This entry lists 14 crystals that contain vanadium together with their formation energy, net spin moment per atom and mean nearest-neighbour distance, which I obtained from PBEsol calculations in VASP.

```
crystal            formation energy (eV/atom)  net moment per atom (μB)  mean nearest-neighbour distance (Å)
Ca2VGeO6 (P4/mmm)                      −2.579                       0.1                                 2.02
Zr3VRuMoSi3 (Pm)                       −0.792                       0.1                                 2.58
Ba2TiVS6 (P-3m1)                       −1.581                       0.0                                 2.56
LaYV2O6 (Pmn2_1)                       −3.039                       0.4                                 2.05
MgVAs (Fmm2)                           −0.150                       0.3                                 2.55
VCo4Ni5 (P4/mmm)                        0.083                       0.8                                 2.42
Li2VNiS4 (C2/m)                        −0.919                       0.1                                 2.35
Li3VCo2O6 (C2/m)                       −1.827                       0.2                                 1.96
Ba2VCrO6 (P4/mmm)                      −2.607                       0.2                                 2.10
VCr2O6 (P4_2/mnm)                      −2.168                       0.6                                 1.88
ZrVO4 (P-4m2)                          −2.805                       0.2                                 1.98
V2MnCuSe7 (C2)                         −0.290                       0.4                                 2.36
MgV2ZnF10 (C2)                         −2.833                       0.3                                 1.92
Hf3VN4 (Cmmm)                          −1.756                       0.1                                 2.20
```

In this set the mean nearest-neighbour distance is smallest for VCr2O6 (1.88 Å) and largest for Zr3VRuMoSi3 (2.58 Å). Crystals with a higher formation energy mostly have a larger mean nearest-neighbour distance as well, though not without exceptions. Compare VCr2O6 with LaYV2O6: the first has the higher formation energy (−2.168 eV/atom against −3.039 eV/atom) and still the smaller mean nearest-neighbour distance (1.88 Å against 2.05 Å).